Point defects in crystals that contain aluminium: substitution energy, distance to the site's neighbours and change in volume per atom

SevenNet 0.13.0 was used to calculate substitution energy, distance to the site's neighbours and change in volume per atom at the SevenNet-0 level for 12 point defects in crystals that contain aluminium, and the table reports the values obtained.

| crystal | crystal structure | defect | substitution energy (eV) | mean distance to neighbours (Å) | change in volume (%) |
|---|---|---|---|---|---|
| Al5InN6 | P3m1 | Si-doped, cell of 48 atoms | 0.22 | 1.8223 | -0.534 |
| AlGa2InO6 | R3 | Si-doped, cell of 40 atoms | -1.67 | 1.8417 | -0.962 |
| Mg2Al3GaO8 | C2/m | In-doped, cell of 28 atoms | 5.39 | 2.1641 | 5.266 |
| CdAl2O4 | spinel | Tl-doped, cell of 28 atoms | 1.81 | 2.1822 | 1.408 |
| AlIn5N6 | P3m1 | O-doped, cell of 36 atoms | -2.58 | 2.2322 | 0.037 |
| Sc5AlN6 | C2/m | O-doped, cell of 24 atoms | -3.11 | 2.2632 | -0.333 |
| Sc2AlGaIn2N6 | Pmm2 | Hg-doped, cell of 24 atoms | 2.06 | 2.4006 | 0.917 |
| TiAlO3 | R-3 | Pb-doped, cell of 40 atoms | 4.80 | 2.4061 | 3.118 |
| Sc2Al3GaN6 | Amm2 | Si-doped, cell of 24 atoms | 5.36 | 2.4890 | 13.917 |
| Al2Pt | antifluorite | Mn-doped, cell of 24 atoms | 2.42 | 2.5068 | -1.030 |
| Al2NiRu | Heusler | Mn-doped, cell of 32 atoms | 0.75 | 2.5769 | 0.300 |
| Y2Al3SiSn | Cm | Sb-doped, cell of 28 atoms | -0.18 | 2.9725 | 0.060 |

The data show a tendency for a higher substitution energy to go with a larger change in volume per atom. The tendency does not hold for Mn-doped Al2Pt compared with Sb-doped Y2Al3SiSn. Although the substitution energy of Mn-doped Al2Pt is higher (2.42 eV against -0.18 eV), its change in volume per atom, -1.030 %, is smaller than the 0.060 % of Sb-doped Y2Al3SiSn. The largest value of substitution energy is found for In-doped Mg2Al3GaO8, the smallest for O-doped Sc5AlN6. The two values are 5.39 eV and -3.11 eV. The defects are neutral. Their energies refer to atoms exchanged with the pure elements.